Crystals of space group P2_1: mean nearest-neighbour distance, minimum direct gap and density

Calculated values (PBEsol, Quantum ESPRESSO) of the mean nearest-neighbour distance, minimum direct gap and density are tabulated for 8 crystals of space group P2_1.

| crystal | mean nearest-neighbour distance (Å) | minimum direct gap (eV) | density (g/cm³) |
|---|---|---|---|
| SiO2 | 1.6151 | 5.629 | 2.177 |
| AlPO4 | 1.5659 | 5.572 | 2.141 |
| TiSiO4 | 1.6938 | 3.745 | 2.211 |
| Mg2SiGeN4 | 1.8536 | 3.584 | 3.803 |
| AlInBN3 | 1.7313 | 2.520 | 5.445 |
| ZrSiO4 | 1.7872 | 2.390 | 5.084 |
| YAlInN3 | 1.9972 | 2.192 | 5.340 |
| Al2GaInSbAs3 | 2.5042 | 0.586 | 4.769 |

The density and the minimum direct gap tend to move in opposite directions. Against the tendency, the minimum direct gap of AlInBN3 is larger than that of Al2GaInSbAs3 (2.520 eV against 0.586 eV), although AlInBN3 has the higher density (5.445 g/cm³ against 4.769 g/cm³). AlInBN3 has the highest density (5.445 g/cm³) and AlPO4 the lowest density (2.141 g/cm³).